## Computed density of states near the Fermi level and basal-plane product of resistivity and mean free path for a set of crystals of two elements

This table gives density of states near the Fermi level and basal-plane product of resistivity and mean free path for 10 crystals of two elements. The values are not measured. They were calculated with r2SCAN, using the unnamed code.

```
crystal         DOS within 0.2 eV of the Fermi level (states/eV per atom)  basal-plane product of resistivity and mean free path (×10⁻¹⁶ Ω m²)
TiN (R3m)                                                             0.2                                                                 37.4
Au2Pd (I4/mmm)                                                        0.3                                                                 12.4
InAg5 (P-62m)                                                         0.3                                                                 12.3
AgAu2 (I4/mmm)                                                        0.3                                                                 10.2
Au2Sn (I4/mmm)                                                        0.3                                                                 10.1
TiN (P6_3/mmc)                                                        0.5                                                                  9.6
InPd5 (P-62m)                                                         0.7                                                                  9.4
AgPd (R-3m)                                                           0.4                                                                  8.3
CuPd (R-3m)                                                           0.4                                                                  7.3
PdPt (R-3m)                                                           1.8                                                                  4.3
```

- The largest basal-plane product of resistivity and mean free path in the table belongs to TiN (R3m) (37.4 ×10⁻¹⁶ Ω m²), and the smallest to PdPt (4.3 ×10⁻¹⁶ Ω m²).
- Crystals with a larger basal-plane product of resistivity and mean free path mostly have a lower density of states near the Fermi level. This is a tendency, not a strict rule.
- Compare InPd5 and CuPd. InPd5 has the larger basal-plane product of resistivity and mean free path, 9.4 ×10⁻¹⁶ Ω m² against 7.3 ×10⁻¹⁶ Ω m². Its density of states near the Fermi level, however, is higher: 0.7 states/eV per atom against 0.4 states/eV per atom.